Summary of formation energy, volume per atom, elastic constant C12 and density for crystals that contain gallium

For 11 crystals that contain gallium, the formation energy, volume per atom, elastic constant C12 and density were calculated with SevenNet-0+D3(BJ) in SevenNet 0.13.0. The results are given in the following table.

| crystal | structure | formation energy (eV/atom) | volume per atom (Å³) | C12 (GPa) | density (g/cm³) |
|---|---|---|---|---|---|
| AlGaIn2O6 | R-3 | -2.020 | 10.71 | 147.8 | 6.5 |
| AlGa3In2N6 | P3m1 | -0.495 | 12.66 | 125.0 | 6.0 |
| YGa2InO6 | P-3m1 | -2.314 | 12.19 | 129.3 | 6.0 |
| YScGaN3 | P3m1 | -1.334 | 11.75 | 167.2 | 5.8 |
| AlGaIn2Sb4 | R3m | -0.052 | 31.95 | 36.3 | 5.3 |
| GaInSe2 | R3m | -0.516 | 27.27 | 29.1 | 5.2 |
| Al2GaInO6 | P-6m2 | -2.114 | 10.99 | 258.8 | 5.1 |
| ZnGa2SiAs4 | I-42m | -0.231 | 22.25 | 55.6 | 5.0 |
| AlGa4As4P | R3m | -0.354 | 22.28 | 50.4 | 4.7 |
| GaInS2 | P6_3mc | -0.637 | 23.96 | 37.1 | 4.3 |
| AlGaIn2S6 | P-6m2 | -0.746 | 20.85 | 76.7 | 4.1 |

The data indicate that elastic constant C12 and volume per atom tend to move in opposite directions. A higher elastic constant C12 is mostly accompanied by a smaller volume per atom. This does not hold for YScGaN3 and AlGaIn2O6. The elastic constant C12 is 167.2 GPa for YScGaN3 and 147.8 GPa for AlGaIn2O6, whereas the volume per atom is 11.75 Å³ for YScGaN3 and 10.71 Å³ for AlGaIn2O6, so that the volume per atom of YScGaN3 is larger. The highest elastic constant C12 in the table belongs to Al2GaInO6 (258.8 GPa). The lowest belongs to GaInSe2 (29.1 GPa). Averaged over the 3 crystals that contain oxygen, the elastic constant C12 is 178.6 GPa. For the others, the average is 72.2 GPa.